Calculated volume per atom and formation energy of crystals that contain zirconium

The following table summarizes the volume per atom and formation energy of 13 crystals that contain zirconium, as calculated with VASP 6.6.1 at the PBEsol level. The mean atomic mass in the table is not a result of the calculations but follows directly from the chemical formula.

```
crystal               volume per atom (Å³)  mean atomic mass (u)  formation energy (eV/atom)
Zr3Ti3C4 (P3m1)                     13.791                 46.53                     −0.7161
ZrGe2SnO8 (P-1)                     10.047                 40.27                     −2.0991
Zr3Ta3NiGe2 (P-62m)                 17.509                113.39                     −0.3574
Zr6FeTe2 (P-62m)                    20.484                 95.38                     −0.6048
ZrSn3O8 (Immm)                      12.388                 47.95                     −2.1843
Zr4P4C (I4/mmm)                     23.626                 55.64                     −0.5249
Zr4In2FeCo2Ni (Amm2)                16.509                 82.69                     −0.3917
Zr4Ta2NiGe2 (Amm2)                  17.999                103.42                     −0.4433
ZrHfV2Re2 (Pmma)                    16.356                124.00                     −0.3913
Ba4Zr3HfO12 (Im-3m)                 14.624                 59.67                     −3.4197
ZrCdS3 (R-3c)                       21.961                 59.96                     −1.0629
ZrHfSi2 (Pm)                        16.994                 81.47                     −0.9631
Zr2VW3Si3 (Amm2)                    15.618                 96.57                     −0.4634
```

Of all entries, Zr3Ta3NiGe2 shows the highest formation energy (−0.3574 eV/atom) and Ba4Zr3HfO12 the lowest (−3.4197 eV/atom). A tendency for the mean atomic mass to be higher in crystals whose formation energy is higher can be seen in the table. An exception is found for Zr3Ti3C4 and Ba4Zr3HfO12. The formation energy of Zr3Ti3C4 is higher (−0.7161 eV/atom against −3.4197 eV/atom), yet its mean atomic mass is lower (46.53 u against 59.67 u). A similar formation energy does not imply a similar mean atomic mass, as shown by Zr4In2FeCo2Ni (−0.3917 eV/atom, 82.69 u) and ZrHfV2Re2 (−0.3913 eV/atom, 124.00 u). For the 3 crystals that contain oxygen, the formation energy averages −2.5677 eV/atom, against −0.5919 eV/atom for all other entries.